A table of crystals that contain nickel and their volume per atom and density

For a first look at crystals that contain nickel, the table shows the volume per atom and density of 20 of them, as calculated with PBE in Quantum ESPRESSO. The mean atomic mass is worked out from the formula, not from the calculations.

```
crystal             volume per atom (Å³)  density (g/cm³)  mean atomic mass (u)
KNiF3 (P4/mmm)                      13.5            3.811                 30.96
Y3AlNiS7 (P6_3)                     20.2            3.946                 48.07
NiF2 (rutile)                       11.5            4.662                 32.23
NiO2 (Fd-3m)                        10.6            4.736                 30.23
CoNi4Si10 (I4/mmm)                  13.3            4.796                 38.30
MgNi (CsCl type)                    14.1            4.873                 41.50
Co3NiSi8 (R-3m)                     12.9            4.937                 38.35
CoNi3Si4 (P2_1/m)                   12.1            5.957                 43.42
MnNiO2 (P2/m)                       10.0            6.035                 36.41
Ni2IrSi6 (P-3m1)                    14.2            6.220                 53.12
Ni6Si5Ge (Pmm2)                     12.0            6.513                 47.10
Ni3B (R-3c)                         10.1            7.680                 46.72
Ni2H (R-3m)                          7.9            8.260                 39.46
Ni4SiSn (P-6m2)                     12.6            8.371                 63.59
ZnCdFeNi (Pmm2)                     14.3            8.471                 73.08
FeNi3 (I4/mmm)                      11.1            8.669                 57.98
CoNiCu2 (Pmm2)                      11.4            8.917                 61.18
NiPdPt2Si4 (Pm)                     14.5            9.545                 83.45
NiPtSe2 (P-3m1)                     17.3            9.907                102.93
NiPt (CsCl type)                    13.3           15.869                126.89
```

The highest density belongs to NiPt (15.869 g/cm³), and the lowest to KNiF3 (3.811 g/cm³). There is a tendency here: a higher density usually goes along with a higher mean atomic mass. MnNiO2 and Y3AlNiS7 go against this. With 6.035 g/cm³, MnNiO2 has the higher density (for Y3AlNiS7 it is 3.946 g/cm³), but the mean atomic mass of MnNiO2, 36.41 u, is lower than that of Y3AlNiS7, 48.07 u. Y3AlNiS7 has the heavier atoms but also the larger volume per atom, 20.2 Å³ compared with 10.0 Å³ for MnNiO2. The extra room explains why Y3AlNiS7 ends up the less dense of the two. The 3 crystals that contain platinum have a mean density of 11.774 g/cm³. For the others, the mean is 6.286 g/cm³. Expect the PBE densities to be slightly too low, because the volumes usually come out slightly larger than measured.